**How films that contain boron compare in density of states near the Fermi level, work function and surface energy**

For 9 films that contain boron, we calculated the density of states near the Fermi level, work function and surface energy with PBEsol, using VASP 6.6.1, and gathered the results in the table.

| crystal | crystal structure | film | DOS within 0.2 eV of the Fermi level (states/eV per atom) | work function (eV) | surface energy (J/m²) |
|---|---|---|---|---|---|
| Pd3B(001) | Pnma | 12.1 Å | 0.40 | 5.05 | 1.7 |
| HfTaB2(110) | P4/mmm | 9.3 Å | 0.59 | 5.00 | 2.5 |
| NbMoB4(11-20) | P6/mmm | 9.2 Å | 0.45 | 5.12 | 2.7 |
| FeB4(001) | Pnnm | 9.0 Å | 0.26 | 5.42 | 2.8 |
| Ru2B3(10-10) | P6_3/mmc | 7.5 Å | 0.38 | 5.14 | 2.9 |
| HfTiB2(100) | Pmn2_1 | 9.4 Å | 0.59 | 3.75 | 3.2 |
| FeNiB2(010) | Amm2 | 7.1 Å | 0.59 | 4.81 | 3.3 |
| LiB2C4(010) | Amm2 | 3.9 Å | 0.49 | 5.24 | 3.8 |
| V3B4(100) | Immm | 5.9 Å | 0.53 | 4.68 | 4.2 |

With 5.05 eV and 5.00 eV, Pd3B(001) and HfTaB2(110) are almost twins in work function. Their density of states near the Fermi level is another matter: 0.40 states/eV per atom for Pd3B(001), 0.59 states/eV per atom for HfTaB2(110). Crystals with a larger work function tend to have a lower density of states near the Fermi level, though not in every case.

HfTaB2(110) and V3B4(100) go against this trend. HfTaB2(110) has the larger work function (5.00 eV against 4.68 eV), yet its density of states near the Fermi level is higher, at 0.59 states/eV per atom against 0.53 states/eV per atom. The comparison of LiB2C4(010) with Pd3B(001) also goes against the trend. The work function of LiB2C4(010) is larger (5.24 eV versus 5.05 eV), while its density of states near the Fermi level (0.49 states/eV per atom) is higher than that of Pd3B(001) (0.40 states/eV per atom).